Results for crystals of space group R3m: formation energy, volume per atom and Fermi velocity

Below are the formation energy, volume per atom and Fermi velocity of 14 crystals of space group R3m. They were calculated, not measured. The method was PBE+D3(BJ), and the program was VASP 6.6.1.

\begin{tabular}{lrrr}
\hline
crystal & formation energy (eV/atom) & volume per atom (Å³) & mean Fermi velocity (×10⁵ m/s) \\
\hline
PdPtAsI & -0.124 & 20.9 & 5.68 \\
SiPbSb2 & 0.299 & 34.8 & 5.37 \\
ScCuPCl & -0.715 & 21.1 & 2.48 \\
MgSiSb2 & 0.151 & 30.4 & 3.73 \\
TaAsBr & -0.394 & 21.6 & 2.09 \\
VGeBC & 0.130 & 11.5 & 2.46 \\
CdSnN2 & 0.305 & 16.0 & 1.86 \\
GaAgSeS & -0.022 & 21.8 & 3.55 \\
AlAuPI & -0.171 & 21.1 & 4.93 \\
BeSiTeC & 0.599 & 16.0 & 6.05 \\
NbSbBr & -0.371 & 23.8 & 3.69 \\
SnTeSe & -0.115 & 27.2 & 6.67 \\
AlAuPCl & -0.276 & 19.2 & 4.60 \\
Hg2BiBr & -0.095 & 37.1 & 3.53 \\
\hline
\end{tabular}

The volume per atom and the Fermi velocity show no clear relation in this table.